## Table of longitudinal speed of sound, elastic constant C13 and elastic constant C12 for crystals of four elements

Each row gives one of 8 crystals of four elements, with the longitudinal speed of sound, elastic constant C13 and elastic constant C12 calculated with PET-OMAD-S in UPET.

```
crystal	structure	longitudinal speed of sound (km/s)	C13 (GPa)	C12 (GPa)
GaB2PN2	P3m1	9.04	94.3	160.46
Al2Ga3InN6	R3	7.42	89.0	122.54
YSc2In2N5	R-3m	7.11	92.9	106.60
Al3GaPN3	P3m1	8.15	89.8	101.80
CaMgSi2O6	R-3	8.92	38.0	90.09
In6AsPN4	P3m1	4.64	65.9	73.61
Zn2AlCuS4	I-42m	5.69	67.8	66.33
Zn3Cd2TeS4	R3m	4.21	40.5	46.27
```

At 94.3 GPa, the elastic constant C13 of GaB2PN2 is the highest in the table. That of CaMgSi2O6, at 38.0 GPa, is the lowest. In most cases, a crystal with a higher elastic constant C12 also has a higher elastic constant C13.

CaMgSi2O6 runs against this: its elastic constant C12 is higher than that of Zn2AlCuS4 (90.09 GPa against 66.33 GPa), yet its elastic constant C13 is lower (38.0 GPa against 67.8 GPa). A mean elastic constant C13 of 86.4 GPa holds for the 5 crystals that contain nitrogen, and one of 48.8 GPa for the others.